Table of defect formation energy, maximum shift of a host atom and outward shift of the neighbours for point defects in crystals that contain copper

This table collects the calculated defect formation energy, maximum shift of a host atom and outward shift of the neighbours of 7 point defects in crystals that contain copper. All values come from r2SCAN calculations carried out in the unnamed code.

```
crystal     crystal structure                                                                          defect  defect formation energy (eV)  max. shift of a host atom (Å)  mean outward shift of neighbours (Å)
AlCuSeS                    Cm  S-on-Se antisite, −2.25% biaxial strain in the (11-20) plane, cell of 36 atoms                        -0.319                          0.065                                 -0.04
Al4CoCu2Ir               Cmm2                                                    Ir vacancy, cell of 31 atoms                         3.549                          0.077                                 -0.02
Ba2CuHgS4              P4/mmm                                                    Cu vacancy, cell of 31 atoms                         0.914                          0.088                                  0.09
TlCu2Te2               I4/mmm                                             Tl-on-Cu antisite, cell of 25 atoms                         1.057                          0.281                                  0.20
Y3ScCu4                 Im-3m                                              Y-on-Cu antisite, cell of 32 atoms                         2.218                          0.193                                  0.19
Cu3Se2                P-42_1m                                      Cu vacancy (8-fold site), cell of 29 atoms                         0.154                          0.128                                  0.00
SrCuSb               P6_3/mmc                                                    Cu vacancy, cell of 23 atoms                         0.237                          0.043                                  0.00
```

Of the crystals listed, the Tl-on-Cu antisite in TlCu2Te2 has the largest maximum shift of a host atom (0.281 Å) and the Cu vacancy in SrCuSb the smallest maximum shift of a host atom (0.043 Å). Crystals with a larger maximum shift of a host atom tend to have a larger outward shift of the neighbours as well. The Ir vacancy in Al4CoCu2Ir is an exception: its maximum shift of a host atom is larger than that of the Cu vacancy in SrCuSb (0.077 Å against 0.043 Å), yet its outward shift of the neighbours is smaller (-0.02 Å against 0.00 Å).

The defects are neutral, and their energies are for atoms exchanged with the pure elements.